Worked example: band gaps of crystals with the zinc-blende structure

Using AM05 as implemented in Elk, the band gaps were calculated for 8 crystals with the zinc-blende structure. The results are shown below. A relaxation with PBE preceded these calculations and provided the crystal structures. The mean atomic mass in the table is simply derived from the formula of each crystal.

| crystal | mean atomic mass (u) | band gap (eV) |
|---|---|---|
| NiSb | 90.23 | 0.000 |
| FeN | 34.93 | 0.000 |
| InAs | 94.87 | 0.000 |
| CdTe | 120.00 | 0.538 |
| BP | 20.89 | 1.162 |
| SiC | 20.05 | 1.268 |
| AgI | 117.39 | 1.327 |
| MgTe | 75.95 | 2.327 |

Comparing the band gap and the mean atomic mass column, we find no clear trend between them.